This table brings together the densities of 11 crystals that contain cadmium. The numbers come from calculations with CHGNet 0.3.0+D3(BJ) in the chgnet package. The mean atomic mass in the table is not a calculated result but follows directly from each formula.

```
crystal            structure  mean atomic mass (u)  density (g/cm³)
CdI2                    R-3m                   122              5.7
ZnCd4Te5                Imm2                   115              5.8
Mg2ZnCdTe4             P-42m                    92              4.8
CdBr2                   R-3m                    91              5.1
Cd4TeS3                P-43m                    84              5.1
Ce2CdHgO6                R32                    69              7.4
ZnCd2S3                 P3m1                    64              4.6
CdS2                    Pa-3                    59              4.7
RbCdF3      cubic perovskite                    51              4.7
CdSe2O5                 C2/c                    44              5.0
KCdF3       cubic perovskite                    42              4.0
```

As a rule, though not without exceptions, a crystal with a higher density in this table also has a higher mean atomic mass. Compare Ce2CdHgO6 with Mg2ZnCdTe4: the density is higher for Ce2CdHgO6 (7.4 g/cm³ against 4.8 g/cm³), while the mean atomic mass is lower (69 u against 92 u). For Mg2ZnCdTe4 the atoms are heavier than for Ce2CdHgO6, yet the density is lower. The larger volume per atom explains this: 32.10 Å³ for Mg2ZnCdTe4 against 15.43 Å³ for Ce2CdHgO6.